**Calculated band gap and density of crystals with the rock-salt structure**

Values of band gap and density were computed with BLYP in VASP for 8 crystals with the rock-salt structure. They are listed below.

\begin{tabular}{lrr}
\hline
crystal & band gap (eV) & density (g/cm³) \\
\hline
NaCl & 4.91 & 2.04 \\
CdO & 0.00 & 7.49 \\
CaS & 2.54 & 2.48 \\
SrTe & 2.00 & 4.48 \\
KI & 3.74 & 2.79 \\
MgO & 4.62 & 3.45 \\
HfC & 0.00 & 12.19 \\
KF & 5.88 & 2.37 \\
\hline
\end{tabular}

- HfC has the highest density (12.19 g/cm³) and NaCl the lowest (2.04 g/cm³).
- For most crystals in the table, a higher density corresponds to a smaller band gap.
- This does not hold for MgO and CaS: MgO has the higher density of the two, 3.45 g/cm³ compared with 2.48 g/cm³, while its band gap of 4.62 eV is larger than the 2.54 eV of CaS.